**Point defects in crystals that contain sulfur: calculated substitution energy and distance to the site's neighbours**

This table summarises the substitution energy and distance to the site's neighbours of 10 point defects in crystals that contain sulfur. Each value comes from an r2SCAN calculation run in the unnamed plane-wave code.

```json
[
  {"crystal": "NaCrS2", "crystal structure": "R-3m", "defect": "P-doped, cell of 28 atoms", "substitution energy (eV)": 2.530, "mean distance to neighbours (Å)": 2.358},
  {"crystal": "SnS2", "crystal structure": "Fd-3m", "defect": "Ir-doped, cell of 24 atoms", "substitution energy (eV)": 0.224, "mean distance to neighbours (Å)": 2.376},
  {"crystal": "InS", "crystal structure": "Pnnm", "defect": "Si-doped, cell of 32 atoms", "substitution energy (eV)": 2.993, "mean distance to neighbours (Å)": 2.437},
  {"crystal": "Ga2TeS2", "crystal structure": "I4_1md", "defect": "As-doped, cell of 30 atoms", "substitution energy (eV)": 1.285, "mean distance to neighbours (Å)": 2.444},
  {"crystal": "ZnHgS2", "crystal structure": "P3m1", "defect": "As-doped, cell of 36 atoms", "substitution energy (eV)": 1.729, "mean distance to neighbours (Å)": 2.492},
  {"crystal": "Cd2SeS", "crystal structure": "P-4m2", "defect": "P-doped, cell of 32 atoms", "substitution energy (eV)": 2.427, "mean distance to neighbours (Å)": 2.501},
  {"crystal": "LaMo6S8", "crystal structure": "R-3", "defect": "Cl-doped, cell of 30 atoms", "substitution energy (eV)": 0.081, "mean distance to neighbours (Å)": 2.598},
  {"crystal": "Zn3Cd2Te2S3", "crystal structure": "R3m", "defect": "Sb-doped, cell of 40 atoms", "substitution energy (eV)": 1.513, "mean distance to neighbours (Å)": 2.627},
  {"crystal": "Zr2HfTaS8", "crystal structure": "–", "defect": "Lu-doped, sheet, cell of 24 atoms", "substitution energy (eV)": -0.782, "mean distance to neighbours (Å)": 2.644},
  {"crystal": "CdS", "crystal structure": "zinc blende", "defect": "Ca-doped, cell of 32 atoms", "substitution energy (eV)": -2.553, "mean distance to neighbours (Å)": 2.687}
]
```

Si-doped InS tops the table for substitution energy with 2.993 eV, while Ca-doped CdS comes last with −2.553 eV. On the whole, the distance to the site's neighbours tends to fall as the substitution energy rises. The tendency does not hold for P-doped Cd2SeS and Ir-doped SnS2. The substitution energy is 2.427 eV for P-doped Cd2SeS and 0.224 eV for Ir-doped SnS2, while the distance to the site's neighbours is 2.501 Å and 2.376 Å respectively, so the distance to the site's neighbours of P-doped Cd2SeS is larger. Each defect is neutral, and its energy assumes that atoms are exchanged with the pure elements.